**Crystals that contain copper: elastic constant C33, Young's modulus and mean nearest-neighbour distance**

The table lists elastic constant C33, Young's modulus and mean nearest-neighbour distance for 16 crystals that contain copper, calculated with PET-OMat-S in UPET.

| crystal | structure | C33 (GPa) | Young's modulus (GPa) | mean nearest-neighbour distance (Å) |
|---|---|---|---|---|
| CoCu2Ag | P-6m2 | 210.12 | 115 | 2.56 |
| TiCu2W | P4/mmm | 223.86 | 157 | 2.69 |
| CdCu2O3 | P3m1 | 175.99 | 43 | 2.00 |
| NiCu5Sn6 | R-3 | 125.59 | 83 | 2.59 |
| GaCu2AgSe4 | I-42m | 64.73 | 36 | 2.44 |
| MgCdCu2O4 | R3m | 191.90 | 69 | 2.00 |
| NiCuRu | I4mm | 228.06 | 213 | 2.53 |
| Al6CuRuMo | I4mm | 136.58 | 75 | 2.53 |
| TiAl2Cu | R3m | 246.17 | 101 | 2.69 |
| Al3FeNi3Cu | P4mm | 235.47 | 181 | 2.46 |
| K4CuAs2 | R-3m | 36.13 | 20 | 2.93 |
| Ta2Cu | P4/mmm | 209.67 | 104 | 2.60 |
| Ti2Al9Ni2Cu2 | P3m1 | 177.42 | 138 | 2.50 |
| InCu2Sb | P-6m2 | 113.35 | 81 | 2.61 |
| CuAuSb | P4/nmm | 150.70 | 55 | 2.64 |
| MgCdCu2O4 | P3m1 | 189.69 | 71 | 2.01 |

The elastic constant C33 is highest for TiAl2Cu, at 246.17 GPa, and lowest for K4CuAs2, at 36.13 GPa. A higher elastic constant C33 generally goes with a higher Young's modulus in this set. One exception is CdCu2O3 compared with InCu2Sb: its elastic constant C33 is higher (175.99 GPa against 113.35 GPa), but its Young's modulus is lower (43 GPa against 81 GPa). The elastic constant C33 is higher for MgCdCu2O4 (R3m) (191.90 GPa) than for NiCu5Sn6 (125.59 GPa), but the Young's modulus is lower for MgCdCu2O4 (R3m) (69 GPa) than for NiCu5Sn6 (83 GPa), so this pair is another exception. Of the crystals listed, 3 contain titanium. Their mean elastic constant C33 is 215.82 GPa, compared with 159.08 GPa for the others. Similar elastic constant C33 does not mean similar Young's modulus: CdCu2O3 and Ti2Al9Ni2Cu2 have 175.99 GPa and 177.42 GPa, but 43 GPa and 138 GPa.